### Crystals of space group Pm-3n: densities of states near the Fermi level

We calculated densities of states near the Fermi level for 16 crystals of space group Pm-3n with PBEsol, using FLEUR, and put the results in the table below. Before any of this, the crystal structures were relaxed using r2SCAN. The mean atomic mass is fixed by the formula alone and isn't an output of the calculations.

| crystal | mean atomic mass (u) | DOS within 0.2 eV of the Fermi level (states/eV per atom) |
|---|---|---|
| Nb3Si | 76.70 | 1.35 |
| Mo3Sn | 101.64 | 0.57 |
| Ti3Ir | 83.96 | 1.38 |
| GaMo3 | 89.39 | 0.46 |
| Ta3Ir | 183.77 | 0.44 |
| Ti3Hg | 86.05 | 0.86 |
| Ti3Ge | 54.06 | 1.54 |
| W | 183.84 | 0.30 |
| Ti3Sb | 66.34 | 1.70 |
| Ta3Pt | 184.48 | 1.19 |
| V3Sn | 67.88 | 1.63 |
| Ta3Rh | 161.44 | 0.51 |
| Ti3Au | 85.14 | 0.98 |
| Cr3Pt | 87.77 | 1.49 |
| V3Ge | 56.36 | 1.55 |
| Ti3Pt | 84.67 | 1.21 |

Of all the crystals listed, Ti3Sb comes out with the highest density of states near the Fermi level, 1.70 states/eV per atom, while W has the lowest, 0.30 states/eV per atom. Mean atomic mass and density of states near the Fermi level mostly pull in opposite directions in this table.

Ta3Pt and GaMo3 don't follow the trend. The mean atomic mass of Ta3Pt is 184.48 u, that of GaMo3 89.39 u, yet Ta3Pt has the higher density of states near the Fermi level: 1.19 states/eV per atom against 0.46 states/eV per atom. Ta3Ir and Ta3Pt have nearly the same mean atomic mass, 183.77 u and 184.48 u, but their density of states near the Fermi level differs clearly: 0.44 states/eV per atom against 1.19 states/eV per atom. If you split off the 3 crystals that contain tantalum, their average density of states near the Fermi level is 0.71 states/eV per atom, compared with 1.16 states/eV per atom for the others.